This table gives the maximum atomic spin moment and formation energy of 8 crystals of three elements. The values are results of calculations with PBEsol in Quantum ESPRESSO. The mean atomic mass depends only on the formula. It is therefore not an outcome of the calculations.

| crystal | max. spin moment of an atom (μB) | mean atomic mass (u) | formation energy (eV/atom) |
|---|---|---|---|
| CoCu3Ag (I4mm) | 1.660 | 71.5 | 0.160 |
| MnFeGe (P6_3/mmc) | 2.251 | 61.1 | -0.121 |
| MnCoAs (P4/nmm) | 2.923 | 62.9 | -0.233 |
| LaMnAu2 (P4/mmm) | 3.921 | 146.9 | -0.314 |
| YNi2Pt3 (Cmmm) | 0.194 | 131.9 | -0.599 |
| Cr3FeS8 (R-3) | 1.979 | 39.0 | -0.599 |
| CsCrCl3 (C2/m) | 3.310 | 58.3 | -1.437 |
| Ca2Mn3O8 (C2/m) | 2.424 | 28.7 | -2.291 |

Among these crystals, the maximum atomic spin moment of LaMnAu2 is largest, namely 3.921 μB. That of YNi2Pt3 is smallest, namely 0.194 μB. No clear connection between the formation energy and the maximum atomic spin moment can be seen here. Of the crystals listed, 4 contain manganese. Their mean maximum atomic spin moment is 2.880 μB. The mean for the remainder is 1.786 μB.